We consider here 10 crystals of space group Immm, whose densities of states near the Fermi level were computed with PW91 in FLEUR and are listed in the table that follows. Structural relaxation had been carried out in advance with PBE. The mean atomic mass depends only on the formula and is therefore not a calculated quantity.

| crystal | DOS within 0.2 eV of the Fermi level (states/eV per atom) | mean atomic mass (u) |
|---|---|---|
| MoB4 | 0.1 | 27.8 |
| Co2MoB4 | 0.3 | 36.7 |
| Al2Ni | 0.3 | 37.6 |
| TiNbSi2 | 0.5 | 49.2 |
| Zr3CN2 | 0.3 | 52.3 |
| VNi2 | 0.9 | 56.1 |
| Fe3Ni2 | 0.9 | 57.0 |
| Al2CuAg2 | 0.3 | 66.7 |
| Ni2Ru3 | 1.4 | 84.1 |
| InNi2Sb | 0.6 | 88.5 |

A higher mean atomic mass tends to accompany a higher density of states near the Fermi level in this table. Compare Al2CuAg2 with TiNbSi2. With 66.7 u against 49.2 u, Al2CuAg2 has a higher mean atomic mass, yet its density of states near the Fermi level of 0.3 states/eV per atom is lower than the 0.5 states/eV per atom of TiNbSi2.